We calculated the densities of states near the Fermi level of 13 crystals of two elements with LDA (VWN)+SOC, running FLEUR, and the values are set out in the table below. Before these calculations, the structures had been relaxed with a different method, PBEsol. The column with the mean atomic mass did not come from the calculations but from the formulas.

| crystal | mean atomic mass (u) | DOS within 0.2 eV of the Fermi level (states/eV per atom) |
|---|---|---|
| TaN (WC type) | 97.48 | 0.03 |
| Ga2Au (antifluorite) | 112.14 | 0.31 |
| NbN (WC type) | 53.46 | 0.12 |
| PtSn (NiAs type) | 156.90 | 0.38 |
| Au2Sn (I4/mmm) | 170.88 | 0.28 |
| MgPd3 (Cu3Au type) | 85.89 | 0.94 |
| NbB2 (P6/mmm) | 38.18 | 0.34 |
| MgZr3 (Cu3Au type) | 74.49 | 1.03 |
| WN (WC type) | 98.92 | 0.52 |
| Al3Ru2 (I4/mmm) | 56.62 | 0.28 |
| AuSn (NiAs type) | 157.84 | 0.32 |
| LuH2 (fluorite) | 59.00 | 0.20 |
| Al2Cu (I4/mmm) | 39.17 | 0.36 |

Of all the crystals listed, MgZr3 had the highest density of states near the Fermi level and TaN the lowest. The values of the mean atomic mass were scattered without a clear pattern when set against the density of states near the Fermi level.